For 12 crystals of three elements, Quantum ESPRESSO 7.5 calculations at the PBE level give the density, volume per atom, minimum optical phonon frequency and maximum zone-centre phonon frequency without LO shift shown below.

```
crystal               density (g/cm³)  volume per atom (Å³)  min. optical phonon at Γ (cm⁻¹)  max. phonon at Γ, no LO shift (cm⁻¹)
MgSiN2 (I-42d)                  3.085                 10.82                           288.45                                   852
HfTiC2 (P4/mmm)                 9.043                 11.49                           217.34                                   638
B2SbAs (P-4m2)                  5.622                 16.12                           156.00                                   657
Ga3InN4 (P-43m)                 6.193                 12.74                           145.88                                   631
YNiBi (half-Heusler)            8.662                 22.78                           143.77                                   175
Ru2SiGe (P2_1)                  9.015                 13.95                           131.57                                   413
CuInS2 (P-4m2)                  4.621                 21.78                            63.92                                   288
CsBiF6 (R-3)                    4.457                 21.11                            41.56                                   510
Al2InSb3 (P3m1)                 4.611                 32.05                            36.00                                   309
Ag2BrCl (R-3m)                  5.859                 23.46                            16.74                                   150
RbScF4 (P4/mbm)                 3.198                 17.86                           -56.51                                   571
HfTiO4 (P-4m2)                  7.510                 10.70                          -138.55                                   676
```

No clear link between density and volume per atom appears here. To get the density in g/cm³, divide the mean atomic mass (u) by the volume per atom (Å³) and multiply by 1.6605. The density is highest for HfTiC2, at 9.043 g/cm³, and lowest for MgSiN2, at 3.085 g/cm³. In this table, a frequency below zero marks an imaginary mode and thus a structure that is not stable in this form.